This page collects 7 crystals of two elements together with their Fermi velocity, density, density of states near the Fermi level and mean nearest-neighbour distance, which we calculated with LAK using VASP.

```
crystal             mean Fermi velocity (×10⁵ m/s)  density (g/cm³)  DOS within 0.2 eV of the Fermi level (states/eV per atom)  mean nearest-neighbour distance (Å)
PtSn2 (fluorite)                               9.7           10.214                                                       0.29                                 2.84
FePd3 (Cu3Au type)                             4.2           10.062                                                       0.52                                 2.80
MoB (Cmcm)                                     6.0            8.383                                                       0.43                                 2.09
Cr2Ga (I4/mmm)                                 3.2            7.548                                                       0.74                                 2.47
ZrN (rock salt)                               10.2            7.049                                                       0.33                                 2.31
ZnAl3 (Cu3Au type)                            15.3            3.832                                                       0.34                                 2.82
TiAl (P4/mmm)                                  4.2            3.778                                                       0.76                                 2.83
```

Looking at the mean nearest-neighbour distance, the values span from 2.09 Å for MoB to 2.84 Å for PtSn2. No clear trend links the Fermi velocity to the mean nearest-neighbour distance in the data shown here.